Calculated effective electron mass and minimum direct gap for crystals that contain hafnium

I ran PBEsol+U calculations in SIESTA 5.4.2 for 15 crystals that contain hafnium, and the table collects the resulting effective electron mass and minimum direct gap. The atomic positions and cell shapes were taken from a prior PBEsol relaxation. The mean atomic mass is listed for reference. It is fixed by the formula rather than computed.

```
crystal             electron mass (mₑ)  minimum direct gap (eV)  mean atomic mass (u)
HfTiPb2O6 (Imm2)                  0.30                      2.7                    74
Ba3HfTi2O9 (P4mm)                 0.68                      2.2                    55
HfSi3O8 (C2)                      0.70                      5.4                    33
ZrHf2SiO8 (I-4m2)                 0.59                      4.1                    50
ZrHfO4 (Pc)                       1.83                      4.1                    56
Sr2ZrHfO6 (Amm2)                  0.65                      3.8                    54
HfSnPb2O6 (I4mm)                  0.31                      2.6                    81
Hf2TiSiO8 (I-4m2)                 1.81                      4.0                    47
Hf2SiSnO8 (I-4m2)                 0.54                      3.5                    53
HfTiGe2O6 (P4/mmm)                0.25                      1.6                    47
Hf2SiGeO8 (I-4m2)                 0.56                      4.8                    49
HfTiPb2O6 (Pmm2)                  0.30                      2.6                    74
HfTiPb2O6 (I4mm)                  0.29                      2.6                    74
ZrHfPb2O6 (I4mm)                  0.32                      2.5                    78
Mg2HfTiO6 (P4/mmm)                0.27                      1.1                    37
```

In most cases, a crystal whose effective electron mass is larger also has a minimum direct gap that is larger. The trend does not hold everywhere. Ba3HfTi2O9 has a larger effective electron mass than HfTiPb2O6 (Imm2) (0.68 mₑ vs. 0.30 mₑ), and still its minimum direct gap (2.2 eV) is smaller than that of HfTiPb2O6 (Imm2) (2.7 eV).